# The mean nearest-neighbour distance, density and formation energy of crystals of space group Pnma, as calculated

For 14 crystals of space group Pnma, I calculated the mean nearest-neighbour distance, density and formation energy with PET-OMat-S in UPET 0.3.1, and the results are in the table below.

```
crystal  mean nearest-neighbour distance (Å)  density (g/cm³)  formation energy (eV/atom)
ZrSi                                   2.605            5.590                       −0.94
YCu                                    2.789            5.883                       −0.27
Pt2Ge                                  2.479           15.989                       −0.35
PtSi                                   2.430           12.102                       −0.67
Cr3C                                   2.047            7.184                       −0.13
CuPSe                                  2.248            4.852                       −0.14
NiSi                                   2.288            5.944                       −0.48
HfPbS3                                 2.574            6.449                       −1.17
W3C                                    2.211           17.737                        0.17
SrBr2                                  3.126            3.764                       −2.29
AlNi                                   2.455            5.815                       −0.56
BaHfTe3                                3.002            6.660                       −1.15
PdSi                                   2.456            7.420                       −0.53
Co2P                                   2.175            7.695                       −0.53
```

Looking at formation energy, W3C comes out highest at 0.17 eV/atom and SrBr2 lowest at −2.29 eV/atom. There is a tendency for a larger mean nearest-neighbour distance to come with a lower formation energy. YCu and PtSi go the other way. The mean nearest-neighbour distance is 2.789 Å for YCu and 2.430 Å for PtSi, so larger for YCu, but the formation energy of YCu is higher, −0.27 eV/atom against −0.67 eV/atom. With one element moving down its group, as in NiSi −0.48 eV/atom, PdSi −0.53 eV/atom, PtSi −0.67 eV/atom, the formation energy falls throughout.